### Table of c-axis phonon-limited resistivity at 300 K and basal-plane Drude plasma energy for crystals that contain tantalum

Listed are 10 crystals that contain tantalum with their c-axis phonon-limited resistivity at 300 K and basal-plane Drude plasma energy, as calculated with PBEsol in the unnamed plane-wave code.

| crystal | structure | c-axis phonon-limited resistivity at 300 K (μΩ cm) | basal-plane Drude plasma energy (eV) |
|---|---|---|---|
| Ta2W3 | R-3m | 5.38 | 6.4 |
| TaAl5 | R32 | 11.33 | 3.7 |
| TaWMoAs3 | R3 | 12.92 | 3.9 |
| Ta2C | CdI2 type | 12.96 | 3.5 |
| TaSiGe | P4/nmm | 13.35 | 5.9 |
| TiTaMo2 | P4mm | 18.68 | 6.9 |
| Ta2CuRu | P4mm | 32.42 | 4.1 |
| ZrTaV2Ge2 | P4mm | 44.77 | 4.0 |
| TiTaCu | P4/nmm | 53.23 | 6.0 |
| TaV2CN2 | P3m1 | 128.39 | 4.2 |

Across the table, c-axis phonon-limited resistivity at 300 K does not follow basal-plane Drude plasma energy in any evident way. Among these crystals the c-axis phonon-limited resistivity at 300 K is highest for TaV2CN2 (128.39 μΩ cm) and lowest for Ta2W3 (5.38 μΩ cm).